Minimum direct gaps calculated for crystals of space group Imma that contain oxygen

Using VASP 6.6.1 with HSE06, we computed the minimum direct gaps of 9 crystals of space group Imma that contain oxygen, and the table reports the results. The geometries were taken from a preceding relaxation with r2SCAN. The mean atomic mass needs no calculation, since it follows from the chemical formula alone.

| crystal | mean atomic mass (u) | minimum direct gap (eV) |
|---|---|---|
| GaInCdO4 | 51.56 | 2.746 |
| InGaZnO4 | 44.85 | 3.388 |
| Zn2SnO4 | 44.78 | 2.801 |
| MgGaInO4 | 38.98 | 3.913 |
| ZnAlInO4 | 38.74 | 3.872 |
| SrTiO3 | 36.70 | 3.292 |
| Mg2SnO4 | 33.05 | 4.484 |
| ZnAlGaO4 | 32.30 | 5.188 |
| ScZnAlO4 | 28.76 | 5.174 |

The values of the minimum direct gap span a range between GaInCdO4, at 2.746 eV, and ZnAlGaO4, at 5.188 eV. Crystals with a larger minimum direct gap tend to have a lower mean atomic mass, although the trend is not strict.

Compared with SrTiO3, MgGaInO4 has a larger minimum direct gap (3.913 eV versus 3.292 eV) but a mean atomic mass that is higher (38.98 u versus 36.70 u), contrary to the general tendency. The 3 crystals that contain aluminium have a mean minimum direct gap of 4.745 eV, the others one of 3.437 eV.